# Table of surface energy and mean nearest-neighbour distance for films with (110) faces

Below, 12 films with (110) faces are listed together with their surface energy and mean nearest-neighbour distance. All values were obtained from calculations with SevenNet-0+D3(BJ) in SevenNet.

```json
[
  {"crystal": "CsF(110)", "crystal structure": "rock salt", "film": "10.5 Å", "surface energy (J/m²)": 0.39, "mean nearest-neighbour distance (Å)": 2.9195},
  {"crystal": "SiGeO4(110)", "crystal structure": "C222_1", "film": "5.0 Å", "surface energy (J/m²)": 0.72, "mean nearest-neighbour distance (Å)": 1.6658},
  {"crystal": "LiCl(110)", "crystal structure": "rock salt", "film": "14.6 Å", "surface energy (J/m²)": 0.55, "mean nearest-neighbour distance (Å)": 2.4473},
  {"crystal": "ZrNF(110)", "crystal structure": "half-Heusler", "film": "3.6 Å", "surface energy (J/m²)": 0.73, "mean nearest-neighbour distance (Å)": 2.0486},
  {"crystal": "SrB6(110)", "crystal structure": "Pm-3m", "film": "8.9 Å", "surface energy (J/m²)": 2.64, "mean nearest-neighbour distance (Å)": 1.8815},
  {"crystal": "GaAlN2(110)", "crystal structure": "P4/mmm", "film": "6.2 Å", "surface energy (J/m²)": 1.36, "mean nearest-neighbour distance (Å)": 2.0312},
  {"crystal": "Ba2YNbO6(110)", "crystal structure": "Fm-3m", "film": "5.9 Å", "surface energy (J/m²)": 1.36, "mean nearest-neighbour distance (Å)": 2.1348},
  {"crystal": "InAlN2(110)", "crystal structure": "I-42d", "film": "10.1 Å", "surface energy (J/m²)": 2.02, "mean nearest-neighbour distance (Å)": 1.9293},
  {"crystal": "GaCuSe2(110)", "crystal structure": "I-42d", "film": "7.9 Å", "surface energy (J/m²)": 0.58, "mean nearest-neighbour distance (Å)": 2.3766},
  {"crystal": "SiCO4(110)", "crystal structure": "C222_1", "film": "4.5 Å", "surface energy (J/m²)": 0.62, "mean nearest-neighbour distance (Å)": 1.4379},
  {"crystal": "SiO2(110)", "crystal structure": "C222_1", "film": "13.0 Å", "surface energy (J/m²)": 1.70, "mean nearest-neighbour distance (Å)": 1.5985},
  {"crystal": "Cs3I2Br(110)", "crystal structure": "P4/mmm", "film": "6.3 Å", "surface energy (J/m²)": 0.15, "mean nearest-neighbour distance (Å)": 3.7842}
]
```

The highest surface energy in the table is found for SrB6(110) (2.64 J/m²), the lowest for Cs3I2Br(110) (0.15 J/m²). As a rule, crystals whose mean nearest-neighbour distance is larger have a lower surface energy. An exception is formed by InAlN2(110) and SiCO4(110): InAlN2(110) has the larger mean nearest-neighbour distance (1.9293 Å against 1.4379 Å), yet its surface energy is higher (2.02 J/m² against 0.62 J/m²).